**Mean nearest-neighbour distance and density of crystals that contain nitrogen: calculated values**

For 8 crystals that contain nitrogen, the mean nearest-neighbour distance and density were computed with PBEsol in GPAW 26.7.0, and the results appear in the table. No calculation was needed for the mean atomic mass, which followed from each formula.

```
crystal             mean nearest-neighbour distance (Å)  mean atomic mass (u)  density (g/cm³)
AlIn2As2N (P3m1)                                   2.32                 70.08            5.330
Sr3InN3 (P6_3/m)                                   2.32                 59.96            4.989
Y2Sc3N5 (C2/m)                                     2.26                 38.27            5.129
ZrWN2 (P-6m2)                                      2.19                 75.77           11.530
Ti2Nb2C3N (I4/mmm)                                 2.17                 41.45            6.656
ZrTiNbN3 (I4mm)                                    2.13                 45.67            7.171
Ti4Ta4CN7 (Amm2)                                   2.12                 64.08           10.614
Ru6CN2 (P312)                                      2.04                 71.83           10.702
```

Broadly, the crystals with the higher densities were those with the smaller mean nearest-neighbour distances. One exception was ZrWN2 compared with ZrTiNbN3. Its density was higher, at 11.530 g/cm³ versus 7.171 g/cm³, but its mean nearest-neighbour distance, at 2.19 Å, was larger than the 2.13 Å of ZrTiNbN3.